Elastic constant C12 and band gap for a set of crystals that contain fluorine

The table lists the elastic constant C12 and band gap of 6 crystals that contain fluorine, calculated with vdW-DF-C09 in SIESTA 5.4.2.

```
crystal     structure  C12 (GPa)  band gap (eV)
Cs2ClF         P4/mbm       13.6            5.2
Cs2BrF         P4/mbm       14.7            4.4
YH2F           P4/mmm        4.0            2.4
ZrNF     half-Heusler      103.3            3.1
HfNF     half-Heusler       84.8            3.8
CaSiF6          Fm-3m       10.4            7.4
```

No clear relation between the elastic constant C12 and the band gap can be seen in this table. Of all crystals in the table, ZrNF has the highest elastic constant C12, at 103.3 GPa. YH2F has the lowest, at 4.0 GPa.